I ran r2SCAN calculations in the unnamed plane-wave code for 10 crystals that contain iodine, and the table gives their mean nearest-neighbour distance, effective electron mass and minimum direct gap. The mean atomic mass column is derived from the formulas, not from the calculations.

| crystal | structure | mean nearest-neighbour distance (Å) | mean atomic mass (u) | electron mass (mₑ) | minimum direct gap (eV) |
|---|---|---|---|---|---|
| Cs2PtI6 | Fm-3m | 3.01 | 136 | 0.4 | 0.78 |
| LiTl2SbI6 | Fm-3m | 3.16 | 130 | 0.4 | 2.41 |
| Cs2SiI5Br | I4mm | 2.94 | 112 | 0.4 | 0.63 |
| Bi4PIO4 | C2/m | 2.40 | 106 | 0.2 | 0.75 |
| CsIBr2 | R-3m | 2.99 | 105 | 0.9 | 2.42 |
| Rb2SiI5Br | I4mm | 2.91 | 101 | 0.3 | 0.53 |
| In2Ag2IBr2Cl | P4mm | 2.86 | 96 | 0.4 | 2.03 |
| Y4PIO4 | C2/m | 2.40 | 58 | 1.7 | 1.13 |
| SnP2H5CI3 | Amm2 | 1.85 | 48 | 0.3 | 1.61 |
| GeP2H5CI3 | Amm2 | 1.78 | 44 | 0.4 | 1.52 |

The mean nearest-neighbour distance is largest for LiTl2SbI6 (3.16 Å) and smallest for GeP2H5CI3 (1.78 Å). Crystals with a larger mean nearest-neighbour distance mostly have a higher mean atomic mass as well. Against this trend, Rb2SiI5Br has a mean atomic mass of 101 u, which is lower than the 106 u of Bi4PIO4, although its mean nearest-neighbour distance of 2.91 Å is larger than the 2.40 Å of Bi4PIO4.